### Calculated volume per atom and band gap for crystals of space group Immm that contain oxygen

This table lists the volume per atom and band gap of 17 crystals of space group Immm that contain oxygen, calculated with PBE in VASP. The mean atomic mass is determined by the formula and is therefore independent of the method used.

```
crystal	volume per atom (Å³)	band gap (eV)	mean atomic mass (u)
Ca2Zn3O5	12.37	0.53	35.6
Zr2HfO6	11.07	3.39	50.8
Zn4CoO5	10.10	0.00	40.0
Ta3CrO8	11.57	0.00	60.2
TiSi2SnO8	9.79	1.81	29.2
HfW3O8	11.74	0.00	71.5
VSn3O8	11.99	0.43	44.6
Ti3VO8	10.52	0.00	26.9
ZrNb2O6	10.67	0.00	41.4
TiRu3O8	10.74	0.00	39.9
TiSiSn2O8	10.94	1.68	36.8
Ba2PdO3	17.83	0.00	71.5
ZnPb2O3	16.06	0.71	88.0
Mg2ZnO3	9.79	2.67	27.0
Sr2NiTeO6	14.99	0.86	45.8
WSiGe2O8	9.94	0.00	40.4
Mg2HgO3	11.64	0.16	49.5
```

Across the table, the volume per atom mostly rises with the mean atomic mass, though not in every case. The tendency does not hold for Zr2HfO6 and Ca2Zn3O5. Although the mean atomic mass of Zr2HfO6 is higher (50.8 u compared with 35.6 u), its volume per atom, 11.07 Å³, is smaller than that of Ca2Zn3O5, 12.37 Å³. Another exception is found for Ta3CrO8 and VSn3O8. Of the two, Ta3CrO8 has the higher mean atomic mass, at 60.2 u against 44.6 u, while its volume per atom (11.57 Å³) is smaller than that of VSn3O8 (11.99 Å³).